Calculations with rev-vdW-DF2 in VASP gave the density, minimum direct gap and volume per atom of the 16 crystals that contain selenium shown below.

```
crystal	structure	density (g/cm³)	minimum direct gap (eV)	volume per atom (Å³)
SeO2	Aea2	3.9	1.83	15.789
W3MoSeS7	Pm	7.2	1.53	18.294
W3MoSe3S5	Pm	7.6	1.31	19.021
ScTlSe2	R-3m	6.6	1.04	25.790
Zn3SeC	R32	5.7	1.02	16.809
MgGeTeSe	P-6m2	3.7	0.85	34.094
ScSbSe3	R3m	5.3	0.85	25.420
W2TeSe2S	P3m1	9.0	0.84	21.035
Ge4Se3S	Pmm2	5.2	0.69	22.299
Sn8TeSe7	Cm	6.0	0.69	27.977
HfPtSe3S	Pm	8.0	0.66	22.220
HgSe	P3_221	8.8	0.65	26.464
Ge4Te3Se	Pm	5.9	0.51	26.686
Ga4TeSe3	P-3m1	5.1	0.42	26.411
Pb2TeSe	P4/nmm	8.0	0.41	32.034
BiSbTeSe2	P2/m	6.9	0.33	29.867
```

Of all entries, W2TeSe2S has the highest density, at 9.0 g/cm³. MgGeTeSe has the lowest, at 3.7 g/cm³. Knowing the minimum direct gap of a crystal in this table says little about its density. With almost equal minimum direct gaps, 0.85 eV for MgGeTeSe and 0.84 eV for W2TeSe2S, the two crystals still differ markedly in density: 3.7 g/cm³ against 9.0 g/cm³. These calculations leave open whether every crystal listed can be made. Some are known only on paper.